## Band gap, maximum zone-centre phonon frequency without LO shift and effective hole mass of crystals that contain sulfur

The following table gives the band gap, maximum zone-centre phonon frequency without LO shift and effective hole mass of 13 crystals that contain sulfur, as calculated with optB88-vdW in SIESTA 5.4.2.

| crystal | band gap (eV) | max. phonon at Γ, no LO shift (cm⁻¹) | hole mass (mₑ) |
|---|---|---|---|
| Cd3Se2S (I-4m2) | 0.6 | 255.2 | 0.193 |
| Ge2SeS (Pmn2_1) | 1.0 | 286.9 | 0.406 |
| WS2 (P6_3/mmc) | 1.0 | 423.3 | 0.690 |
| Al2SeS (R3m) | 1.3 | 470.4 | 0.499 |
| Ge3SnS4 (Pm) | 1.0 | 301.2 | 0.444 |
| AlAg2BS4 (I-4) | 2.1 | 597.8 | 0.917 |
| PbS (rock salt) | 0.6 | 76.6 | 0.157 |
| PtSnS4 (C2/m) | 0.6 | 318.4 | 0.570 |
| WMoS4 (P-6m2) | 0.9 | 451.3 | 0.727 |
| PtSnS4 (P2/m) | 0.6 | 323.0 | 0.437 |
| Zn6Te2Se3S (P3m1) | 0.4 | 327.2 | 0.218 |
| HgPbS2 (P3m1) | 0.8 | 267.6 | 0.678 |
| Li3PS4 (I-42m) | 2.6 | 507.5 | 1.288 |

Crystals with a higher maximum zone-centre phonon frequency without LO shift generally also had a larger effective hole mass. A comparison of Zn6Te2Se3S and HgPbS2 gave a contrary result: Zn6Te2Se3S had a higher maximum zone-centre phonon frequency without LO shift (327.2 cm⁻¹, against 267.6 cm⁻¹ for HgPbS2), but its effective hole mass was smaller (0.218 mₑ, against 0.678 mₑ). The maximum zone-centre phonon frequency without LO shift ranged from 76.6 cm⁻¹ for PbS to 597.8 cm⁻¹ for AlAg2BS4.